**Calculated volume per atom, elastic constant C11, elastic constant C13 and Young's modulus: crystals that contain tellurium**

This table covers 9 crystals that contain tellurium. For each crystal it gives volume per atom, elastic constant C11, elastic constant C13 and Young's modulus, as calculated with r2SCAN in the unnamed plane-wave code.

| crystal | structure | volume per atom (Å³) | C11 (GPa) | C13 (GPa) | Young's modulus (GPa) |
|---|---|---|---|---|---|
| NaGaTe2 | I4/mcm | 29.1 | 28.17 | 8.5 | 19.84 |
| HgTe | P3_221 | 32.8 | 24.32 | 8.5 | 23.35 |
| MgCdTe2 | P-3m1 | 27.4 | 76.61 | 33.5 | 34.48 |
| Hg4TeSe3 | P3m1 | 31.0 | 64.25 | 32.6 | 35.20 |
| AgInTe2 | I-42d | 34.1 | 52.97 | 36.1 | 38.07 |
| Cd4TeSe3 | P3m1 | 30.4 | 68.32 | 34.0 | 39.45 |
| Mg3TeSeS | P3m1 | 27.3 | 70.75 | 31.0 | 44.34 |
| CdTe | P3_221 | 31.4 | 65.46 | 36.4 | 48.22 |
| Zn3TeSeS | P3m1 | 23.5 | 102.28 | 35.1 | 75.47 |

The table shows a tendency. As the elastic constant C11 grows, the volume per atom mostly falls. One exception is CdTe. Its elastic constant C11 of 65.46 GPa exceeds the 28.17 GPa of NaGaTe2. Its volume per atom, 31.4 Å³, is nevertheless larger than the 29.1 Å³ of NaGaTe2. The mean volume per atom is 28.1 Å³ for crystals that contain selenium. There are 4 of them. The remaining crystals average 31.0 Å³. The volume per atom is largest for AgInTe2 (34.1 Å³). It is smallest for Zn3TeSeS (23.5 Å³).